Overview of effective hole mass, band gap and effective electron mass for crystals of space group R-3

I've put the effective hole mass, band gap and effective electron mass of 6 crystals of space group R-3 into the table below. The figures come from PBEsol calculations run in SIESTA. Bear in mind that the structures were relaxed with a different method, r2SCAN, before these runs. I worked out the mean atomic mass from each formula, so it isn't a product of the calculations.

| crystal | hole mass (mₑ) | mean atomic mass (u) | band gap (eV) | electron mass (mₑ) |
|---|---|---|---|---|
| BiSbO3 | 1.282 | 75.75 | 1.96 | 0.7 |
| WSe3O12 | 2.181 | 38.30 | 0.97 | 0.5 |
| TlSbO3 | 2.268 | 74.83 | 1.04 | 0.7 |
| WSeO6 | 2.287 | 44.85 | 1.35 | 1.0 |
| ScSbO3 | 3.008 | 42.94 | 2.57 | 0.8 |
| LuSbO3 | 3.797 | 68.95 | 2.91 | 0.6 |

- The table suggests that the effective hole mass tends to be larger in crystals whose band gap is larger, at least as a rule.
- Take BiSbO3 and TlSbO3, which do not fit: the band gap of BiSbO3 is larger (1.96 eV, against 1.04 eV for TlSbO3), whilst its effective hole mass is smaller (1.282 mₑ, against 2.268 mₑ).
- The band gap ranges from 0.97 eV for WSe3O12 up to 2.91 eV for LuSbO3.